**Results for crystals that contain aluminium: mean nearest-neighbour distance and minimum direct gap**

For 10 crystals that contain aluminium, I calculated the mean nearest-neighbour distance and minimum direct gap with PBEsol+D3 in GPAW 26.7.0, and the results are in the table below. Keep in mind that the mean atomic mass comes from the formula, not from the calculations.

| crystal | mean atomic mass (u) | mean nearest-neighbour distance (Å) | minimum direct gap (eV) |
|---|---|---|---|
| GaAl3N4 (P-4m2) | 26 | 1.901 | 3.29 |
| GaAlN2 (Pmn2_1) | 31 | 1.905 | 2.69 |
| GaAlP2 (P-4m2) | 40 | 2.359 | 1.56 |
| Al2PBr (R3m) | 41 | 2.478 | 0.76 |
| AlB3As4 (Amm2) | 45 | 2.119 | 0.41 |
| AlAs (zinc blende) | 51 | 2.449 | 2.00 |
| Al2GaAs3 (P3m1) | 58 | 2.448 | 1.17 |
| AlBiS3 (R3c) | 66 | 2.451 | 1.77 |
| Al3Sb2As (P3m1) | 67 | 2.549 | 0.49 |
| AlSb (zinc blende) | 74 | 2.652 | 1.61 |

Looking at mean nearest-neighbour distance, AlSb comes out highest at 2.652 Å and GaAl3N4 lowest at 1.901 Å. Crystals with a larger mean nearest-neighbour distance mostly have a higher mean atomic mass as well, though not in every case. Al2PBr and Al2GaAs3 go the other way. The mean nearest-neighbour distance is 2.478 Å for Al2PBr and 2.448 Å for Al2GaAs3, so larger for Al2PBr, but the mean atomic mass of Al2PBr is lower, 41 u against 58 u. For Al2PBr and AlBiS3, a similar mean nearest-neighbour distance (2.478 Å, 2.451 Å) goes with a clearly different mean atomic mass (41 u, 66 u).